# Progress table: work function and mean nearest-neighbour distance of sheets that contain tellurium

I have now computed work function and mean nearest-neighbour distance for 14 sheets that contain tellurium with PBE, running GPAW, and the results are collected in the following table.

```
crystal        work function (eV)  mean nearest-neighbour distance (Å)
GeBTe                       3.583                                2.169
MnTe                        4.215                                2.562
InAuTe2                     4.266                                2.771
ReWTe4                      4.368                                2.705
MoTeS                       4.405                                2.530
TaNb2Te6                    4.654                                2.787
LuTe3                       4.752                                3.090
Ta2NbSnTe4Se4               4.851                                2.699
Ga2GeTe4                    4.896                                2.796
MoGeTe3                     4.907                                2.632
HfTiTe2Se2                  4.972                                2.670
Ta2Nb2Te4Se3S               5.107                                2.615
TaNbTe2Se2                  5.212                                2.674
In4Te2Se3S                  5.389                                2.756
```

- The values of work function do not follow the mean nearest-neighbour distance in any obvious way.
- Although InAuTe2 (2.771 Å) and In4Te2Se3S (2.756 Å) are nearly equal in mean nearest-neighbour distance, they differ clearly in work function, with 4.266 eV and 5.389 eV respectively.
- LuTe3 comes out with the largest mean nearest-neighbour distance in the table, 3.090 Å, while the smallest mean nearest-neighbour distance, 2.169 Å, belongs to GeBTe.